The following table collects the calculated formation energy and density of states near the Fermi level of 10 crystals that contain platinum. The calculations were carried out in the unnamed code at the PBEsol level.

```
crystal,structure,formation energy (eV/atom),DOS within 0.2 eV of the Fermi level (states/eV per atom)
Pt2Ge,P-62m,-0.377,0.213
Pt4Si3Ge,Pm,-0.674,0.236
PtGe,Pnma,-0.508,0.239
PdPtGe2,P2_1,-0.360,0.295
PtSi,CsCl type,-0.289,0.327
YGa3Pt,I-4m2,-0.737,0.425
Co3PtSi3Ge,R3,-0.512,0.442
Pt4Os,R-3m,0.033,1.206
CuPt,NiAs type,0.372,1.262
LaPtSn,half-Heusler,-0.917,1.846
```

- The density of states near the Fermi level ranges from 0.213 states/eV per atom for Pt2Ge to 1.846 states/eV per atom for LaPtSn.
- The density of states near the Fermi level gives no reliable indication of the formation energy in this set.
- Of the crystals listed, 5 contain germanium. Their mean density of states near the Fermi level is 0.285 states/eV per atom, while that of the others is 1.013 states/eV per atom.